# The defect formation energy and density of states near the Fermi level of point defects in crystals that contain hafnium as calculated

I used VASP 6.6.1 with PBE to calculate the defect formation energy and density of states near the Fermi level of 18 point defects in crystals that contain hafnium. The table collects the results.

| crystal | crystal structure | defect | defect formation energy (eV) | DOS within 0.4 eV of the Fermi level (states/eV per atom) |
|---|---|---|---|---|
| Hf2Ti3NbC6 | C2/m | C vacancy (next to 2 Hf, 1 Nb and 3 Ti), cell of 23 atoms | 1.087 | 0.26 |
| Hf4CN3 | Pm-3m | C-on-N antisite, cell of 32 atoms | 1.315 | 0.28 |
| HfIr3 | Cu3Au type | Hf vacancy, cell of 31 atoms | 6.199 | 0.87 |
| HfTiB2 | P2_1/m | Ti vacancy, cell of 31 atoms | 4.668 | 0.56 |
| Hf2S | P6_3/mmc | O interstitial, cell of 25 atoms | −4.866 | 0.43 |
| HfGa2Ag | P4/mmm | Hf-on-Ga antisite, cell of 32 atoms | 1.006 | 0.43 |
| ZrHfCN | P4/mmm | N vacancy, cell of 31 atoms | 3.554 | 0.25 |
| HfWN2 | P-6m2 | O interstitial, cell of 37 atoms | 2.279 | 0.17 |
| Zr3HfN4 | I4/mmm | C interstitial, cell of 33 atoms | 4.167 | 0.30 |
| Zr2HfN3 | P-3m1 | N interstitial, cell of 25 atoms | 2.933 | 0.26 |
| ZrHfGe2S2 | P4mm | Hf vacancy, cell of 23 atoms | 2.948 | 0.22 |
| HfTi2CN2 | I4/mmm | N interstitial, cell of 31 atoms | 2.652 | 0.31 |
| ZrHf | WC type | Hf-on-Zr antisite, cell of 36 atoms | 0.004 | 1.01 |
| ZrHf6TiC2N6 | Pm | C-on-N antisite (site 1 of 6), cell of 32 atoms | 1.354 | 0.30 |
| ZrHfCrN3 | P3m1 | Cr-on-Zr antisite, cell of 24 atoms | 2.817 | 0.37 |
| Hf2CuSb3 | P-4m2 | Sb vacancy (5-fold site), cell of 23 atoms | 2.638 | 0.60 |
| HfTaC2 | R-3m | Ta-on-Hf antisite, cell of 32 atoms | 0.735 | 0.27 |
| HfTiSi4 | Amm2 | Si vacancy (next to 2 Hf, 6 Si and 2 Ti), −2.4% biaxial strain in the (010) plane, cell of 29 atoms | 1.202 | 0.30 |

In this table the highest density of states near the Fermi level belongs to the Hf-on-Zr antisite in ZrHf, with 1.01 states/eV per atom, and the lowest density of states near the Fermi level to the O interstitial in HfWN2, with 0.17 states/eV per atom. Sorting the crystals by density of states near the Fermi level does not bring their defect formation energy into any recognisable order. Separating out the 8 crystals that contain nitrogen gives a mean density of states near the Fermi level of 0.28 states/eV per atom for them and 0.49 states/eV per atom for the rest.